**Computed elastic constant C13 and Debye temperature across crystals that contain tungsten**

Calculations with UPET at the PET-OMat-S level have now been completed for 10 crystals that contain tungsten, and the table gives their elastic constant C13 and Debye temperature.

```
crystal          C13 (GPa)  elastic Debye temperature (K)
W2MoO9 (P4/mmm)      32.01                          639.1
FeNiPtW (P4mm)      175.90                          355.3
Ru2W (P-3m1)        163.59                          296.3
TaRu6W (P4/mmm)     218.77                          425.8
Re3W (P4/mmm)       310.19                          268.6
AlNiCuW (P4mm)      156.07                          395.5
HfWB (P3m1)         116.36                          318.1
W3Mo5N8 (P-3m1)     206.88                          641.1
W5Mo3 (R32)         204.05                          360.6
TiCo2W (P4/mmm)     187.95                          320.7
```

No clear connection between elastic constant C13 and Debye temperature appears in these results. Similar elastic constants C13 do not mean similar Debye temperatures, as W3Mo5N8 and W5Mo3 show with 206.88 GPa and 204.05 GPa against 641.1 K and 360.6 K.